This table reports calculated electron affinity, minimum direct gap and ionisation energy for 10 films that contain antimony. All values come from HSE06 calculations performed in VASP 6.6.1. The crystal structures used in these calculations had previously been relaxed with PBE.

\begin{tabular}{lrrrrr}
\hline
crystal & crystal structure & film & electron affinity (eV) & minimum direct gap (eV) & ionisation energy (eV) \\
\hline
BiSbSe3(100) & Pnma & 17.4 Å & 4.272 & 1.6 & 5.74 \\
Ga2SbAs(11-20) & P3m1 & 4.2 Å & 3.499 & 2.2 & 5.69 \\
GaIn2Sb2As(11-20) & P3m1 & 9.0 Å & 3.747 & 1.4 & 5.10 \\
InAlSb2(11-20) & P3m1 & 9.1 Å & 3.683 & 1.9 & 5.27 \\
In2SbAs(11-20) & R3m & 9.1 Å & 3.873 & 1.2 & 5.09 \\
GaSb(110) & zinc blende & 11.0 Å & 3.816 & 1.3 & 4.89 \\
Al3SbAsP(010) & Imm2 & 4.1 Å & 3.404 & 2.1 & 5.50 \\
InSb(10-10) & wurtzite & 4.0 Å & 3.519 & 1.9 & 5.24 \\
Al3SbAs2(100) & I-4m2 & 4.2 Å & 3.469 & 2.2 & 5.60 \\
In2BiSb(11-20) & R3m & 9.5 Å & 3.805 & 0.8 & 4.63 \\
\hline
\end{tabular}

An inverse relation between electron affinity and minimum direct gap is apparent. Crystals whose electron affinity is larger generally have a smaller minimum direct gap, though not in every case. An exception is BiSbSe3(100). Its electron affinity (4.272 eV) is larger than that of In2BiSb(11-20) (3.805 eV), yet its minimum direct gap, 1.6 eV, is larger than the 0.8 eV of In2BiSb(11-20). The 3 crystals that contain aluminium have a mean electron affinity of 3.519 eV, compared with 3.790 eV for the remaining ones.